Crystals that contain gallium: band gaps

Calculations with optB88-vdW in CP2K gave the band gaps of the 10 crystals that contain gallium in this table. The structures had been relaxed beforehand with a different method, PBE. Only the mean atomic mass is taken from the formula. The calculations do not supply it.

```
crystal              band gap (eV)  mean atomic mass (u)
VGaC2 (P6_3mc)                 0.4                    36
GaInP2 (Pmn2_1)                0.7                    62
Al2GaB2N5 (R3m)                3.1                    22
Li4Ga3InSe8 (R3m)              0.0                    61
Al2Ga3InN6 (Cm)                1.7                    38
AlGa4As5 (R3m)                 0.3                    68
GaInAsN (Pmm2)                 0.0                    68
ScAlGaN3 (Imm2)                1.7                    31
Ga2In4AsP5 (Pm)                0.2                    69
AlGaPN (I2_12_12_1)            1.8                    35
```

Crystals with a higher mean atomic mass mostly have a smaller band gap. AlGa4As5 and Li4Ga3InSe8 go against it. Although the mean atomic mass of AlGa4As5 (68 u) is higher than that of Li4Ga3InSe8 (61 u), its band gap (0.3 eV) is larger than the 0.0 eV of Li4Ga3InSe8. The mean band gap is 1.7 eV among the 5 crystals that contain aluminium and 0.3 eV among the rest.